**Formation energy, volume per atom and density of states near the Fermi level of crystals of space group Imm2 that contain carbon, as calculated**

For 9 crystals of space group Imm2 that contain carbon we calculated the formation energy, volume per atom and density of states near the Fermi level with r2SCAN in the unnamed plane-wave code, and the table collects the results.

\begin{tabular}{lrrr}
\hline
crystal & formation energy (eV/atom) & volume per atom (Å³) & DOS within 0.2 eV of the Fermi level (states/eV per atom) \\
\hline
HfTi2CN2 & -1.66 & 10.5 & 0.4 \\
Nb2V2CN3 & -1.03 & 9.9 & 0.5 \\
TiTaNbC3 & -0.88 & 10.9 & 0.3 \\
TiTaVC3 & -0.80 & 10.1 & 0.4 \\
HfTaMoC3 & -0.61 & 11.2 & 0.4 \\
NbWC2 & -0.23 & 11.0 & 0.5 \\
ZrSi4Ge4C & 0.11 & 20.0 & 0.2 \\
Si4Ge4SnC & 0.24 & 20.1 & 0.1 \\
Si4Ge4PbC & 0.31 & 20.6 & 0.1 \\
\hline
\end{tabular}

As a rough pattern, crystals with a higher formation energy also tend to have a larger volume per atom, though not every pair follows it. Not every pair fits. For Nb2V2CN3 the formation energy is −1.03 eV/atom and for HfTi2CN2 it is −1.66 eV/atom, so Nb2V2CN3 is ahead there. Its volume per atom, however, is smaller: 9.9 Å³ for Nb2V2CN3, 10.5 Å³ for HfTi2CN2. The volume per atom spans from 9.9 Å³ for Nb2V2CN3 up to 20.6 Å³ for Si4Ge4PbC.